# Crystals of space group Cmmm: density of states near the Fermi level and volume per atom

We calculate the density of states near the Fermi level and volume per atom of 13 crystals of space group Cmmm with PBE, using SIESTA 5.4.2, and collect the results in the table below. The column for mean atomic mass comes from the formula alone.

| crystal | DOS within 0.2 eV of the Fermi level (states/eV per atom) | mean atomic mass (u) | volume per atom (Å³) |
|---|---|---|---|
| AgPt3 | 0.9 | 173.28 | 15.929 |
| TaNb3P4 | 0.7 | 72.95 | 16.389 |
| RuSnS4 | 0.6 | 58.00 | 21.186 |
| Ni5Ge3 | 0.6 | 63.92 | 12.242 |
| Al2W | 0.6 | 79.27 | 15.396 |
| NbMoO4 | 0.6 | 42.14 | 11.594 |
| WSnS4 | 0.5 | 71.80 | 22.105 |
| GaIn7 | 0.5 | 109.18 | 26.860 |
| In4As3N | 0.5 | 87.26 | 21.556 |
| Al2Co | 0.5 | 37.63 | 12.857 |
| Zn4Ni3Ag | 0.4 | 68.18 | 13.067 |
| Zr3TiN4 | 0.4 | 47.20 | 11.635 |
| MnCrO4 | 0.3 | 28.49 | 9.501 |

The volume per atom ranges from 9.501 Å³ for MnCrO4 to 26.860 Å³ for GaIn7. As a rule, where the volume per atom is larger, the mean atomic mass is higher too. One departure is seen for WSnS4, whose volume per atom of 22.105 Å³ is larger than the 15.929 Å³ of AgPt3, while its mean atomic mass of 71.80 u is lower than the 173.28 u of AgPt3.